Each row of the table belongs to one of 9 films that contain gallium and shows its surface energy and band gap, as GPAW calculates them with PBEsol.

| crystal | crystal structure | film | surface energy (J/m²) | band gap (eV) |
|---|---|---|---|---|
| Ga2AuBi3(11-20) | P6/mmm | 8.2 Å | 0.37 | 0.0 |
| GaBi(110) | zinc blende | 11.2 Å | 0.43 | 0.0 |
| Ga2Te3(11-20) | R-3m | 6.1 Å | 0.45 | 0.0 |
| GaIn2Sb3(010) | Imm2 | 13.5 Å | 0.48 | 0.3 |
| Ga3Sb2As(100) | I-4m2 | 8.5 Å | 0.58 | 0.4 |
| GaAlAs2(11-20) | R3m | 4.0 Å | 0.62 | 1.7 |
| Ga3AsP2(11-20) | P3m1 | 7.8 Å | 0.82 | 1.1 |
| Ga2AsP(11-20) | R3m | 6.0 Å | 0.85 | 0.0 |
| ZrTa2Ga9(100) | C2/m | 6.9 Å | 1.52 | 0.0 |

In this table, the band gap and the surface energy show no clear relation.